Each row is one of 12 crystals that contain silicon, and the columns give its density of states near the Fermi level and mean nearest-neighbour distance as calculated with PBEsol using the unnamed code.

```
crystal     structure  DOS within 0.2 eV of the Fermi level (states/eV per atom)  mean nearest-neighbour distance (Å)
Nb5WSi4        P4/mmm                                                      0.684                                 2.72
W2MoSi5Ge          Cm                                                      0.097                                 2.59
TiPtSi2        Pmn2_1                                                      0.430                                 2.54
Pd2Ir2SiGe      P-6m2                                                      0.503                                 2.52
TiVSiGe            Pm                                                      0.661                                 2.51
PtSi2        fluorite                                                      0.297                                 2.49
Ta3PdSi4           Pm                                                      0.483                                 2.46
PtIrSiGe       Pmc2_1                                                      0.149                                 2.42
MnSi2          I4/mcm                                                      0.601                                 2.39
TaMo2SiC4        P3m1                                                      0.241                                 1.99
TiSiN           I-4m2                                                      0.724                                 1.91
Si5C3              Cm                                                      0.226                                 1.78
```

Start with the extremes: the mean nearest-neighbour distance is largest for Nb5WSi4, at 2.72 Å, and smallest for Si5C3, at 1.78 Å. In this table, mean nearest-neighbour distance and density of states near the Fermi level show no clear relation. With 2.42 Å and 2.39 Å, PtIrSiGe and MnSi2 are close in mean nearest-neighbour distance, yet their density of states near the Fermi level is quite different, 0.149 states/eV per atom and 0.601 states/eV per atom.